**Crystals of three elements: density of states near the Fermi level and Fermi velocity**

This report covers 15 crystals of three elements. Their density of states near the Fermi level and Fermi velocity were obtained from LDA calculations carried out with FLEUR. We did not relax the structures with the same method. They had been relaxed with r2SCAN before these calculations. Unlike the other columns, the mean atomic mass needs no calculation. It follows from the formula.

\begin{tabular}{lrrr}
\hline
crystal & mean atomic mass (u) & DOS within 0.2 eV of the Fermi level (states/eV per atom) & mean Fermi velocity (×10⁵ m/s) \\
\hline
InCuAu2 (I4/mmm) & 143 & 0.29 & 13.00 \\
Ag2AuSn (P3m1) & 133 & 0.31 & 10.01 \\
Rh2IrSn (I4/mmm) & 129 & 1.21 & 2.13 \\
CdPbSe2 (P4/mmm) & 119 & 0.19 & 6.11 \\
GaSnTe2 (P4/mmm) & 111 & 0.55 & 5.95 \\
NiPd2Sn (Heusler) & 98 & 0.58 & 5.97 \\
Hf2CN (R-3m) & 96 & 0.23 & 8.88 \\
ZrHfSi2 (P4/mmm) & 81 & 0.25 & 3.81 \\
AlSbAs2 (P-4m2) & 75 & 0.37 & 5.29 \\
TiAlRu2 (P4/mmm) & 69 & 0.63 & 3.87 \\
ZnNiCu2 (P4/mmm) & 63 & 0.28 & 6.61 \\
TaSiC2 (P-4m2) & 58 & 0.53 & 3.96 \\
ZrTi2O (Cmmm) & 51 & 0.67 & 2.83 \\
MoSiC2 (P-4m2) & 37 & 0.69 & 3.75 \\
ScVN2 (R-3m) & 31 & 0.47 & 3.40 \\
\hline
\end{tabular}

- If you compare two crystals from the table, the one with the higher Fermi velocity usually has the lower density of states near the Fermi level.
- Compare NiPd2Sn with ZrHfSi2. Although NiPd2Sn has a higher Fermi velocity (5.97 ×10⁵ m/s versus 3.81 ×10⁵ m/s), its density of states near the Fermi level is higher (0.58 states/eV per atom versus 0.25 states/eV per atom).
- The Fermi velocity spans the range from 2.13 ×10⁵ m/s for Rh2IrSn to 13.00 ×10⁵ m/s for InCuAu2.